For 9 crystals that contain sulfur, the band gap, density of states near the Fermi level, formation energy and volume per atom given here were obtained from r2SCAN calculations carried out with VASP 6.6.1.

| crystal | band gap (eV) | DOS within 0.2 eV of the Fermi level (states/eV per atom) | formation energy (eV/atom) | volume per atom (Å³) |
|---|---|---|---|---|
| HfWS4 (P-4m2) | 0.0 | 0.7 | -0.7164 | 18.6 |
| NbMoS4 (Cmmm) | 0.0 | 0.6 | -0.8111 | 19.4 |
| VGaS2 (R-3m) | 0.0 | 0.5 | -0.7193 | 17.9 |
| NbPbS2 (P6_3/mmc) | 0.0 | 0.3 | -1.0591 | 22.0 |
| ScAs2S4I (P4/mmm) | 0.0 | 0.3 | -0.5562 | 27.3 |
| LiCu4S4 (P-3m1) | 0.0 | 0.2 | -0.5004 | 15.8 |
| Zn2SeS (P4/nmm) | 0.0 | 0.2 | -0.5854 | 17.6 |
| Cd4SnTe2S3 (I4mm) | 0.0 | 0.1 | -0.4815 | 24.8 |
| GeS (NiAs type) | 0.0 | 0.1 | -0.0454 | 20.2 |

Of all the crystals in the table, ScAs2S4I shows the largest volume per atom (27.3 Å³) and LiCu4S4 the smallest (15.8 Å³). No evident connection between the volume per atom and the density of states near the Fermi level emerges from these data. VGaS2 and Zn2SeS have nearly the same volume per atom, 17.9 Å³ and 17.6 Å³, but clearly different values of the density of states near the Fermi level, 0.5 states/eV per atom and 0.2 states/eV per atom.